## Calculated mean nearest-neighbour distance and elastic constant C11 of crystals of space group I-42m

The table below lists the mean nearest-neighbour distance and elastic constant C11 of 15 crystals of space group I-42m, calculated with PET-OMAD-S in UPET 0.3.1.

| crystal | mean nearest-neighbour distance (Å) | C11 (GPa) |
|---|---|---|
| CaRu4Sn6 | 2.648 | 207.83 |
| VCu3S4 | 2.210 | 112.63 |
| ZnCu2GeS4 | 2.266 | 107.94 |
| Cu2HgSiS4 | 2.233 | 105.15 |
| Al4SbAsP2 | 2.435 | 103.09 |
| Ga4SbAs2P | 2.421 | 99.10 |
| In4AsP3 | 2.557 | 87.52 |
| Ga4GeSn3 | 2.695 | 84.48 |
| In4SbP3 | 2.580 | 81.08 |
| In4BiP3 | 2.592 | 74.24 |
| Al3GaSb4 | 2.655 | 73.50 |
| CdAg2SiSe4 | 2.420 | 69.04 |
| Mg2AlAuTe4 | 2.681 | 54.74 |
| Mg2GaAgTe4 | 2.689 | 52.12 |
| NaMg2AlTe4 | 2.713 | 43.56 |

As a rule, the mean nearest-neighbour distance tends to be smaller where the elastic constant C11 is higher. Compare CaRu4Sn6 and CdAg2SiSe4: CaRu4Sn6 has a higher elastic constant C11, 207.83 GPa against 69.04 GPa, and still its mean nearest-neighbour distance of 2.648 Å is larger than the 2.420 Å of CdAg2SiSe4.